Values of Young's modulus and maximum zone-centre phonon frequency without LO shift in crystals of space group P-3m1

The table covers 11 crystals of space group P-3m1. Their Young's modulus and maximum zone-centre phonon frequency without LO shift were obtained from calculations with SevenNet-0+D3(BJ) in SevenNet.

| crystal | Young's modulus (GPa) | max. phonon at Γ, no LO shift (cm⁻¹) |
|---|---|---|
| LuGa2InO6 | 180.51 | 676 |
| Hf3Se2S4 | 62.36 | 331 |
| K2BaMgP2O8 | 113.71 | 1088 |
| Zr2TiVS8 | 57.60 | 350 |
| ScGaCu2O4 | 99.65 | 723 |
| YGa2InO6 | 167.92 | 669 |
| GaInCu2O4 | 83.65 | 739 |
| Rb2BaMgP2O8 | 90.66 | 1073 |
| MgB2F8 | 48.01 | 1171 |
| YScAl2O6 | 225.08 | 823 |
| BaMgAg2P2O8 | 90.24 | 1084 |

MgB2F8 marks the upper end of the maximum zone-centre phonon frequency without LO shift range with 1171 cm⁻¹, and Hf3Se2S4 the lower end with 331 cm⁻¹. Maximum zone-centre phonon frequency without LO shift and Young's modulus show no consistent trend with respect to each other here. Averaged over the 4 crystals that contain magnesium, the maximum zone-centre phonon frequency without LO shift is 1104 cm⁻¹, against 616 cm⁻¹ for the rest.